# Table of effective hole mass and minimum direct gap for crystals of four elements

Each row of the table is one of 12 crystals of four elements. The columns give the effective hole mass and minimum direct gap. All entries were obtained with PBEsol in GPAW. The geometries come from a prior relaxation with r2SCAN.

```
crystal             hole mass (mₑ)  minimum direct gap (eV)
Zn3CdSe3S (R3m)                0.2                    1.034
GaBSbAs (R3m)                  0.1                    0.856
BaHgGeSe4 (Ama2)               0.7                    1.274
CuBSeS (P-4)                   0.6                    1.702
LiTa2AgS6 (R3)                 0.9                    1.018
GaCuSeS (P-4)                  0.2                    0.437
SnPbBr2F2 (P4mm)               1.4                    2.134
Al5GaAs5P (Cm)                 0.2                    1.608
SrZrAl2O6 (P4/mmm)             0.8                    2.281
SrHfAl2O6 (P4/mmm)             1.8                    2.721
CaZrAl2O6 (R32)                1.0                    3.686
BaZr2PbO6 (Cmcm)               0.8                    3.143
```

No crystal in the table exceeds the effective hole mass of SrHfAl2O6, which is 1.8 mₑ. None falls below that of GaBSbAs, which is 0.1 mₑ. The table shows a tendency. A larger minimum direct gap usually comes with a larger effective hole mass. CuBSeS and LiTa2AgS6 go against this tendency. CuBSeS has the larger minimum direct gap, 1.702 eV against 1.018 eV. Yet its effective hole mass is smaller, 0.6 mₑ against 0.9 mₑ. Taken together, the 3 crystals that contain gallium average 0.2 mₑ in effective hole mass. The remaining crystals average 0.9 mₑ.